### Density and volume per atom of crystals that contain selenium

For 20 crystals that contain selenium, density and volume per atom were computed at the PBEsol level with Quantum ESPRESSO 7.5, as listed below. Mean atomic mass needs no calculation. The formula fixes it.

```
crystal               density (g/cm³)  mean atomic mass (u)  volume per atom (Å³)
Al2SeS (Pmn2_1)                  2.83                  41.2                 24.16
LiSe (P6_3/mmc)                  3.81                  43.0                 18.73
NbAlSe2O2 (Cmmm)                 5.63                  51.6                 15.24
NaLiTiCu2Se4 (P-42m)             4.20                  57.9                 22.89
ScBSe3 (R-3c)                    4.47                  58.5                 21.74
VAlSe3 (R32)                     5.28                  63.0                 19.81
In4SeSO4 (P-6m2)                 6.96                  63.4                 15.12
TiSe2 (Pbcn)                     5.44                  68.6                 20.95
Al2GaInSe6 (P-3m1)               5.06                  71.2                 23.37
Nb4Se3 (R-3m)                    8.06                  86.9                 17.90
CuAg2SbSe4 (Pmm2)                5.96                  89.6                 24.96
La2HSe2I (Pmm2)                  5.91                  93.9                 26.40
HfNbSe4 (P-4m2)                  7.43                  97.9                 21.86
Sn2Pb2SeS3 (Cm)                  6.81                 103.4                 25.22
Cd3TeSe2 (P6_3mc)                5.70                 103.8                 30.23
ZnPbSe2 (R-3m)                   7.81                 107.6                 22.89
HgGeSe2 (Pmn2_1)                 7.63                 107.8                 23.46
Cd2TeSe (P4/nmm)                 7.21                 107.8                 24.84
SnPb4Se2S3 (I4/mmm)              7.57                 120.2                 26.35
HgPbSe2 (P-4m2)                  6.98                 141.4                 33.66
```

A higher mean atomic mass tends to go with a larger volume per atom in this set. The trend breaks for Nb4Se3 and Al2SeS. Although the mean atomic mass of Nb4Se3 is higher, at 86.9 u against 41.2 u, its volume per atom of 17.90 Å³ is smaller than the 24.16 Å³ of Al2SeS. Likewise, HgGeSe2 has a higher mean atomic mass than La2HSe2I, with 107.8 u against 93.9 u, but a smaller volume per atom, with 23.46 Å³ against 26.40 Å³. Of all entries, HgPbSe2 reaches the largest volume per atom (33.66 Å³), while In4SeSO4 has the smallest (15.12 Å³). For the remaining entries the mean volume per atom is 23.81 Å³, against 18.33 Å³ for the 3 that contain niobium.